We used Quantum ESPRESSO with PBE to calculate the volume per atom and degree of spin polarisation near the Fermi level of 6 crystals of space group I4mm. The table shows what came out.

```
crystal,volume per atom (Å³),degree of spin polarisation (%)
FeCoNi,11.226,71
NaLuVO4,11.379,89
NiCuRh,12.491,42
FeCoPt,13.002,65
FeCoPd,13.016,66
SrCo2SeC,15.404,4
```

Crystals with a higher degree of spin polarisation near the Fermi level mostly have a smaller volume per atom. FeCoPd and NiCuRh depart from this pattern. The degree of spin polarisation near the Fermi level is higher for FeCoPd (66 %) than for NiCuRh (42 %), yet the volume per atom of FeCoPd, at 13.016 Å³, is larger than the 12.491 Å³ found for NiCuRh.

Looking at the volume per atom, the two ends are SrCo2SeC (15.404 Å³) and FeCoNi (11.226 Å³). The series FeCoNi 11.226 Å³, FeCoPd 13.016 Å³, FeCoPt 13.002 Å³ swaps one element for the next one down its group, and the volume per atom goes up at some steps and down at others. We should keep in mind that PBE usually overestimates volumes slightly, and so underestimates densities slightly.